This brief collects calculated values of band gap, ionisation energy and electron affinity for 12 films that contain strontium. All calculations were done with HSE06@PBE in GPAW 26.7.0. These calculations start from structures that had already been relaxed with PBE.

```
crystal,crystal structure,film,band gap (eV),ionisation energy (eV),electron affinity (eV)
SrCa2F6(110),Immm,13.0 Å,8.52,9.67,1.147
SrCaBr4(11-20),R-3m,10.4 Å,4.81,6.78,1.967
Sr2ZrHfO6(001),P2_1/c,5.9 Å,4.65,6.20,1.543
SrO(001),rock salt,15.6 Å,3.82,4.85,1.033
BaSrO2(11-20),–,"8 Å, Ba at the surface",3.03,4.10,1.072
SrPbTe2(11-20),R-3m,4.7 Å,2.76,5.25,2.495
SrH2(111),fluorite,13.5 Å,2.34,4.68,2.345
SrSnSe2(11-20),R-3m,8.8 Å,2.12,4.46,2.338
SrLiSbS3(010),P2_1/c,12.4 Å,1.98,5.56,3.578
SrCd2P2(0001),P-3m1,7.3 Å,1.41,4.63,3.223
Sr3Cd3Ge3Te8Se4(100),–,"13 Å, Se at the surface",1.26,5.77,4.513
SrMg2Bi2(11-20),P-3m1,7.3 Å,0.98,4.42,3.437
```

The largest band gap in the table belongs to SrCa2F6(110), at 8.52 eV, and the smallest to SrMg2Bi2(11-20), at 0.98 eV. On the whole, the electron affinity and the band gap move in opposite directions: a larger electron affinity mostly goes with a smaller band gap.

The trend does not hold for SrCaBr4(11-20) and BaSrO2(11-20). Although SrCaBr4(11-20) has a larger electron affinity (1.967 eV versus 1.072 eV), its band gap is larger, at 4.81 eV compared with 3.03 eV. The same kind of exception appears for SrCa2F6(110) and SrO(001). Of the two, SrCa2F6(110) has the larger electron affinity, 1.147 eV against 1.033 eV, but its band gap is larger: 8.52 eV against 3.82 eV for SrO(001).